Here are 10 films that contain silicon with their mean nearest-neighbour distance and surface energy. These values come from SevenNet-0 calculations run in SevenNet.

| crystal | crystal structure | film | mean nearest-neighbour distance (Å) | surface energy (J/m²) |
|---|---|---|---|---|
| Li2SiO3(110) | Cmc2_1 | 14.0 Å | 1.72 | 0.9 |
| Pd2Si(10-10) | P-62m | 22.4 Å | 2.45 | 1.0 |
| Hf3Si2(100) | P4/mbm | 14.0 Å | 2.62 | 2.4 |
| CoNiSi2(110) | P4/mmm | 9.8 Å | 2.36 | 0.4 |
| TaSi2(0001) | P6_222 | 11.0 Å | 2.57 | 1.6 |
| ZrSiO4(001) | I4_1/a | 5.3 Å | 1.74 | 0.8 |
| NiSi(001) | P2_13 | 6.7 Å | 2.31 | 0.7 |
| NiPdSiGe(010) | P2_1/m | 5.2 Å | 2.32 | 1.0 |
| TiReSi(10-10) | P-62m | 19.7 Å | 2.52 | 1.9 |
| TiSiO4(010) | Cmmm | 9.5 Å | 1.83 | 1.0 |

There is a general tendency for the mean nearest-neighbour distance to be larger when the surface energy is higher, but it is a tendency, not a strict rule. Compare Li2SiO3(110) with CoNiSi2(110). Although Li2SiO3(110) has the higher surface energy, 0.9 J/m² against 0.4 J/m², its mean nearest-neighbour distance of 1.72 Å is smaller than that of CoNiSi2(110), 2.36 Å.